We calculated the work function, density of states near the Fermi level and surface energy for 8 films that contain titanium using LDA in Quantum ESPRESSO, and the results are gathered in the table.

```
crystal           crystal structure    film  work function (eV)  DOS within 0.2 eV of the Fermi level (states/eV per atom)  surface energy (J/m²)
TiNbO4(010)                    Cmmm  10.0 Å                 4.4                                                       0.59                    0.8
HfTiC2(11-20)                  R-3m   7.8 Å                 4.1                                                       0.39                    4.0
TiNbGa2(110)                   Pmmm   9.1 Å                 5.0                                                       0.83                    1.8
Ti2O3(0001)                    R-3c   9.2 Å                 3.4                                                       0.97                    2.1
HfTi2CN2(10-10)               P-3m1   8.0 Å                 4.3                                                       0.40                    3.5
Ba2TiNbS6(10-10)              P-3m1  11.5 Å                 4.0                                                       0.11                    0.4
TiTaSi4(100)                   Pmma   7.1 Å                 4.6                                                       0.43                    1.8
TiSiGe(010)                    Fdd2  10.7 Å                 4.2                                                       0.66                    2.1
```

Of all entries, Ti2O3(0001) has the highest density of states near the Fermi level (0.97 states/eV per atom) and Ba2TiNbS6(10-10) has the lowest density of states near the Fermi level (0.11 states/eV per atom). There is no clear trend linking the work function to the density of states near the Fermi level in this set.